Density, density of states near the Fermi level, Fermi velocity and volume per atom, computed for crystals of space group P-4m2 that contain carbon

GPAW calculations with PBE supplied the density, density of states near the Fermi level, Fermi velocity and volume per atom of the 6 crystals of space group P-4m2 that contain carbon tabulated below.

```
crystal  density (g/cm³)  DOS within 0.2 eV of the Fermi level (states/eV per atom)  mean Fermi velocity (×10⁵ m/s)  volume per atom (Å³)
Si2GeC             3.786                                                      0.195                             4.8                 15.44
WGeC2              8.893                                                      0.484                             5.5                 13.09
TiWC2              8.142                                                      0.453                             4.7                 13.04
Ta2GeC             9.750                                                      0.641                             3.1                 19.01
VWC2               8.751                                                      0.643                             3.5                 12.28
PbC3               8.249                                                      0.375                             6.5                 12.24
```

Crystals with a higher density tend to have a higher density of states near the Fermi level as well. WGeC2 runs against this tendency: its density of 8.893 g/cm³ is higher than that of VWC2 (8.751 g/cm³), yet its density of states near the Fermi level, 0.484 states/eV per atom, is lower than the 0.643 states/eV per atom of VWC2.

Compared with measurements, PBE usually gives slightly larger volumes and therefore slightly lower densities.